# Density of states near the Fermi level and defect formation energy of carbon vacancies in crystals that contain carbon

We calculated the density of states near the Fermi level and defect formation energy for 10 carbon vacancies in crystals that contain carbon, using PBE in VASP 6.6.1, and collected the results in the table that follows.

```
crystal   crystal structure                                                                defect  DOS within 0.4 eV of the Fermi level (states/eV per atom)  defect formation energy (eV)
Hf4Al2CN              P-3m1                                           C vacancy, cell of 31 atoms                                                      0.406                           3.1
W2MoC3                P-6m2                    C vacancy (next to 3 Mo and 3 W), cell of 23 atoms                                                      0.322                           2.6
ZrTa3C4              P2_1/m                   C vacancy (next to 5 Ta and 1 Zr), cell of 31 atoms                                                      0.317                           0.6
ZrNbC2                 R-3m                                           C vacancy, cell of 27 atoms                                                      0.291                           0.5
ZrTa2C3                Pmmm                             C vacancy (site 1 of 4), cell of 23 atoms                                                      0.279                           0.6
TaSiC2                 P3m1                            C vacancy (next to 4 Ta), cell of 31 atoms                                                      0.231                           0.5
Ge3C                   P3m1                                           C vacancy, cell of 35 atoms                                                      0.207                          −0.6
ZrHfC2                 R-3m                                           C vacancy, cell of 27 atoms                                                      0.195                           1.2
LaB5C                  P4mm                                           C vacancy, cell of 55 atoms                                                      0.194                           0.4
Si2GeC                   Cm  C vacancy, +2% biaxial strain in the (10-10) plane, cell of 31 atoms                                                      0.172                          −2.7
```

Looking across the table, a higher density of states near the Fermi level tends to come with a higher defect formation energy. The tendency does not hold for every pair. The C vacancy in ZrNbC2 has the higher density of states near the Fermi level (0.291 states/eV per atom against 0.195 states/eV per atom for the C vacancy in ZrHfC2), yet its defect formation energy of 0.5 eV is lower than that of the C vacancy in ZrHfC2, at 1.2 eV. If you run down the column, the C vacancy in Hf4Al2CN has the highest density of states near the Fermi level at 0.406 states/eV per atom, and the C vacancy in Si2GeC has the lowest at 0.172 states/eV per atom.

These are neutral defects, and each energy is for atoms exchanged with the pure elements.